Calculated values (PBEsol, VASP) of the change in volume per atom and substitution energy for 16 chlorine-doped crystals follow.

```
crystal    crystal structure                      defect  change in volume (%)  substitution energy (eV)
SnSiO4                  Cmmm  Cl-doped, cell of 24 atoms                  10.0                      3.60
ZrO2                P4_2/nmc  Cl-doped, cell of 24 atoms                   7.6                      6.42
TaNbV2O10                 P4  Cl-doped, cell of 28 atoms                   6.9                      2.12
Ta2O5                   Pbam  Cl-doped, cell of 28 atoms                   5.6                      3.40
Ca3PbO                 Pm-3m  Cl-doped, cell of 35 atoms                   3.9                      3.82
TaNbN                   P31m  Cl-doped, cell of 27 atoms                   3.4                      5.76
ScTaO4                 I-4m2  Cl-doped, cell of 30 atoms                   2.8                      3.66
NbN                  WC type  Cl-doped, cell of 36 atoms                   2.3                      4.48
Cd4TeS3                 P3m1  Cl-doped, cell of 32 atoms                   2.0                      0.47
LiGaS2                 P-3m1  Cl-doped, cell of 36 atoms                   1.1                     −0.22
Rh3Pb2S2                R-3m  Cl-doped, cell of 28 atoms                   0.7                      0.53
MgZnCdTe3             P6_3mc  Cl-doped, cell of 36 atoms                   0.7                      0.04
Mg4Te3Se               P-4m2  Cl-doped, cell of 32 atoms                   0.5                      0.99
MgCr5Se8               F-43m  Cl-doped, cell of 28 atoms                   0.2                     −0.23
Hg4Te3S                P-43m  Cl-doped, cell of 32 atoms                  −0.1                     −0.31
CrCuS2                   R3m  Cl-doped, cell of 28 atoms                  −0.3                      0.52
```

As a rule, a higher substitution energy goes with a larger change in volume per atom, though not in every case. Cl-doped NbN and Cl-doped TaNbV2O10 do not fit. The substitution energy is higher for Cl-doped NbN (4.48 eV against 2.12 eV), while the change in volume per atom of Cl-doped NbN is smaller (2.3 % against 6.9 %). Cl-doped SnSiO4 (substitution energy 3.60 eV) and Cl-doped ScTaO4 (substitution energy 3.66 eV) are close in substitution energy but differ clearly in change in volume per atom, 10.0 % against 2.8 %. Of all entries, Cl-doped ZrO2 has the highest substitution energy, at 6.42 eV, and Cl-doped Hg4Te3S the lowest, at −0.31 eV. Only neutral defects are considered, and atoms are taken from or given to the pure elements.